Calculated change in volume per atom, distance to the site's neighbours and substitution energy of point defects in crystals that contain hydrogen

The table below lists the change in volume per atom, distance to the site's neighbours and substitution energy of 11 point defects in crystals that contain hydrogen, as calculated with SevenNet-l3i5 in SevenNet 0.13.0.

```
crystal	crystal structure	defect	change in volume (%)	mean distance to neighbours (Å)	substitution energy (eV)
InHO2	Pmn2_1	P-doped, cell of 32 atoms	5.998	1.878	4.772
TiH2	fluorite	N-doped, cell of 24 atoms	2.780	1.920	-0.721
GaHO2	Pmn2_1	Ge-doped, cell of 32 atoms	1.870	2.106	1.789
Th2GaH4	I4/mcm	Sn-doped, cell of 42 atoms	1.362	3.229	-0.154
SrLiTiH6	F-43m	Sn-doped, cell of 36 atoms	0.888	1.941	2.019
V2H	C2/m	Cr-doped, cell of 36 atoms	-0.709	1.766	0.071
LiH	rock salt	Ga-doped, cell of 54 atoms	-1.020	2.046	1.927
CaNiH3	cubic perovskite	Mg-doped, cell of 35 atoms	-1.998	2.433	1.407
BaH2	fluorite	Sr-doped, cell of 48 atoms	-2.287	2.608	0.058
NaTeHO4	P2_1/c	Hg-doped, cell of 28 atoms	-3.157	2.463	2.890
ZrTi2H3	Ama2	Mo-doped, cell of 24 atoms	-3.363	1.894	1.260
```

At 4.772 eV, the substitution energy of P-doped InHO2 is the highest in this set. That of N-doped TiH2, at -0.721 eV, is the lowest. From these data, no systematic connection between substitution energy and distance to the site's neighbours can be identified. A mean substitution energy of 3.150 eV is obtained for the 3 crystals that contain oxygen, against 0.733 eV for all others.

All defects considered are neutral. Their energies are given for atoms exchanged with the pure elements.